**Calculated density and mean nearest-neighbour distance for crystals that contain lead**

Calculated density and mean nearest-neighbour distance for 9 crystals that contain lead are tabulated here. Method: SevenNet-l3i5, program: SevenNet 0.13.0. Only the mean atomic mass is not computed here. It is derived from the formula.

| crystal | density (g/cm³) | mean nearest-neighbour distance (Å) | mean atomic mass (u) |
|---|---|---|---|
| SrTi2PbO6 (P-6m2) | 5.772 | 2.143 | 48.7 |
| CaRu2PbO6 (I-42m) | 7.363 | 2.106 | 54.5 |
| NbAlPb2O6 (P4/mmm) | 8.245 | 2.112 | 63.0 |
| BaSn2PbO6 (Pmm2) | 7.753 | 2.211 | 67.8 |
| ZrRuPb2O6 (Amm2) | 8.265 | 2.099 | 70.3 |
| Cs2SnPbBr6 (I4/mmm) | 4.210 | 3.207 | 107.1 |
| Hf3PbSe8 (Cmmm) | 6.743 | 2.670 | 114.5 |
| Si3Sn2Pb3 (Pm) | 5.930 | 2.624 | 117.9 |
| AlPb3 (P-6m2) | 9.260 | 3.269 | 162.1 |

AlPb3 has the largest mean nearest-neighbour distance (3.269 Å), ZrRuPb2O6 the smallest (2.099 Å). The mean atomic mass and the mean nearest-neighbour distance tend to rise together, with some exceptions. The comparison between ZrRuPb2O6 and SrTi2PbO6 breaks the pattern. The mean atomic mass is 70.3 u for ZrRuPb2O6 and 48.7 u for SrTi2PbO6, but the mean nearest-neighbour distance of ZrRuPb2O6, 2.099 Å, is smaller than the 2.143 Å found for SrTi2PbO6.